The mean nearest-neighbour distance and density of states near the Fermi level listed here for 10 crystals that contain lanthanum are calculated values. We obtained them with r2SCAN in the unnamed plane-wave code.

```
crystal             mean nearest-neighbour distance (Å)  DOS within 0.2 eV of the Fermi level (states/eV per atom)
La2Al3In (Pmm2)                                    2.89                                                      0.505
SrLaCuO4 (I4mm)                                    2.11                                                      0.260
La3Tl (Cu3Au type)                                 3.58                                                      1.411
La2TiNiS6 (Fm-3m)                                  2.48                                                      0.312
LaC6 (Pm-3m)                                       1.55                                                      0.341
LaNi2SiBi (I4mm)                                   2.53                                                      0.552
LaInAu (P-62m)                                     3.02                                                      0.441
LaNi (Cmcm)                                        2.83                                                      0.819
LaB6 (Pm-3m)                                       1.86                                                      0.125
La2Al3Pb (Pmm2)                                    2.84                                                      0.385
```

- Of the crystals listed, La3Tl has the highest density of states near the Fermi level (1.411 states/eV per atom) and LaB6 the lowest (0.125 states/eV per atom).
- As a rule, the mean nearest-neighbour distance is larger where the density of states near the Fermi level is higher. This is a tendency, not a strict law.
- Compare LaNi with LaInAu. Although LaNi has the higher density of states near the Fermi level (0.819 states/eV per atom, against 0.441 states/eV per atom), its mean nearest-neighbour distance of 2.83 Å is smaller than the 3.02 Å of LaInAu.

Some of the crystals listed exist only on paper. Calculations like these do not show which of them can be made.